# Crystals that contain iodine: band gaps

Below are LAK values of band gaps for 10 crystals that contain iodine, obtained with VASP. All crystal structures had been relaxed with PBE prior to these calculations. The mean atomic mass requires no calculation beyond the formula.

```
crystal                    band gap (eV)  mean atomic mass (u)
ZnHgBiI (P3m1)                       0.0                 150.5
Cs2TeI6 (Fm-3m)                      1.6                 128.3
CsSnI3 (cubic perovskite)            0.7                 126.5
CsPbI2Cl (P4/mmm)                    2.1                 125.9
In2Tl2IBr2Cl (P4mm)                  2.1                 120.1
SnSb2P2I2 (R3m)                      0.0                  96.9
CaLi2I4 (P-42m)                      4.5                  80.2
SrIF (P4/nmm)                        5.0                  77.8
KIO4 (F-43m)                         2.6                  38.3
Li4ICl3 (R-3m)                       4.1                  32.6
```

Crystals with a higher mean atomic mass mostly have a smaller band gap. The trend does not hold for Cs2TeI6 and SnSb2P2I2: with a higher mean atomic mass (128.3 u against 96.9 u), Cs2TeI6 has a larger band gap (1.6 eV against 0.0 eV).